This table holds calculated values of the minimum direct gaps for 13 crystals that contain phosphorus, obtained with LDA in VASP. The calculations start from crystal structures relaxed with PBE. Unlike the other values, the mean atomic mass follows from the formula and requires no calculation.

| crystal | structure | mean atomic mass (u) | minimum direct gap (eV) |
|---|---|---|---|
| Sc2P3H3O9 | P6_3/m | 19.4 | 4.60 |
| GaPO4 | P3_121 | 27.4 | 4.36 |
| Ta2NbPO10 | Amm2 | 46.1 | 3.21 |
| BP | wurtzite | 20.9 | 2.72 |
| Al2AsP | R3m | 40.0 | 1.97 |
| Y3ZnTlP4 | P-43m | 73.4 | 1.70 |
| Al2AsP | Cm | 40.0 | 1.69 |
| Al2InP3 | P3m1 | 43.6 | 1.59 |
| Al7As6P | Imm2 | 47.8 | 1.34 |
| AlGa5P6 | R3 | 46.8 | 1.24 |
| Ga8AsP7 | F-43m | 53.1 | 1.16 |
| Ga6AsP5 | Cm | 54.0 | 0.88 |
| AlGa2In2P5 | R3m | 55.1 | 0.71 |

The mean atomic mass and the minimum direct gap largely run against each other: a higher mean atomic mass usually comes with a smaller minimum direct gap. Y3ZnTlP4 and AlGa5P6 go against this tendency: Y3ZnTlP4 has the higher mean atomic mass (73.4 u against 46.8 u), yet its minimum direct gap is larger (1.70 eV against 1.24 eV). The 3 crystals that contain oxygen have a mean minimum direct gap of 4.06 eV, the others a mean of 1.50 eV.